## Crystals that contain yttrium and their band gap and maximum zone-centre phonon frequency without LO shift

For 6 crystals that contain yttrium, the table gives band gap and maximum zone-centre phonon frequency without LO shift. The values come from revPBE calculations run in SIESTA.

```
crystal,structure,band gap (eV),"max. phonon at Γ, no LO shift (cm⁻¹)"
Na2YAuF6,Fm-3m,1.13,518.0
YAlN2,P3m1,1.73,689.5
Y2AlSi2Sn,C2/m,0.00,295.4
YNiBi,half-Heusler,0.29,179.1
Y3GaN4,P-43m,0.48,555.5
YIn2N3,P-3m1,0.59,536.4
```

Crystals with a larger band gap mostly have a higher maximum zone-centre phonon frequency without LO shift as well. Na2YAuF6 and Y3GaN4 go against this: Na2YAuF6 has the larger band gap of the two (1.13 eV against 0.48 eV), yet its maximum zone-centre phonon frequency without LO shift is lower, 518.0 cm⁻¹ against 555.5 cm⁻¹. Band gap ranges from 0.00 eV for Y2AlSi2Sn up to 1.73 eV for YAlN2.